We calculated the mean nearest-neighbour distance, surface energy and work function of 9 films with (100) faces with PBEsol, using VASP 6.6.1, and list them in the table.

```
crystal         crystal structure    film  mean nearest-neighbour distance (Å)  surface energy (J/m²)  work function (eV)
TiIrO4(100)                  Cmmm   6.4 Å                                 1.90                  1.274                 5.7
TiSiGe(100)                  Fdd2   4.9 Å                                 2.35                  1.406                 4.8
HfCoNiSi2(100)              I-4m2   5.5 Å                                 2.31                  2.648                 4.6
NbAs2(100)                   C2/m   8.1 Å                                 2.61                  1.608                 4.6
ZrCuSi2(100)               P4/nmm   7.4 Å                                 2.44                  2.130                 4.4
Mn2Fe3(100)                  C2/m  11.5 Å                                 2.38                  3.294                 4.2
TiSi2(100)                   Fddd   4.8 Å                                 2.45                  2.230                 4.0
Nb3V(100)                    Pmma   4.8 Å                                 2.59                  2.459                 3.8
Zr2Pd(100)                 I4/mmm   8.3 Å                                 2.79                  2.107                 3.7
```

On the whole, the work function is smaller where the mean nearest-neighbour distance is larger, although the rule is not strict. One exception is NbAs2(100), which has a larger mean nearest-neighbour distance than Mn2Fe3(100) (2.61 Å against 2.38 Å) but a larger work function (4.6 eV against 4.2 eV). A mean work function of 4.8 eV belongs to the 3 crystals that contain titanium, and one of 4.2 eV to all the others. Of the crystals in the table, TiIrO4(100) has the largest work function, at 5.7 eV, while Zr2Pd(100) has the smallest, at 3.7 eV.